**Density, volume per atom and density of states near the Fermi level of crystals of space group I-4m2 that contain nitrogen**

The density, volume per atom and density of states near the Fermi level of 6 crystals of space group I-4m2 that contain nitrogen are listed in the table below. All values were calculated at the PBE level with the unnamed plane-wave code.

```
crystal   density (g/cm³)  volume per atom (Å³)  DOS within 0.2 eV of the Fermi level (states/eV per atom)
VRuN                 8.34                  11.0                                                       0.84
Hf4CN2              13.03                  13.7                                                       0.58
RuWN                13.82                  12.0                                                       0.75
RuMoN                9.80                  11.9                                                       0.82
In3AsN2              6.23                  19.9                                                       0.16
Ti2Mo2CN             6.80                  12.8                                                       0.82
```

Crystals with a higher density of states near the Fermi level tend to have a smaller volume per atom. Contrary to this tendency, Ti2Mo2CN has a higher density of states near the Fermi level than RuWN (0.82 states/eV per atom against 0.75 states/eV per atom), while its volume per atom is larger (12.8 Å³ against 12.0 Å³). The largest volume per atom in the table is found for In3AsN2 (19.9 Å³), and the smallest for VRuN (11.0 Å³). A mean volume per atom of 11.6 Å³ is obtained for the 3 crystals that contain ruthenium, and one of 15.5 Å³ for the remaining crystals.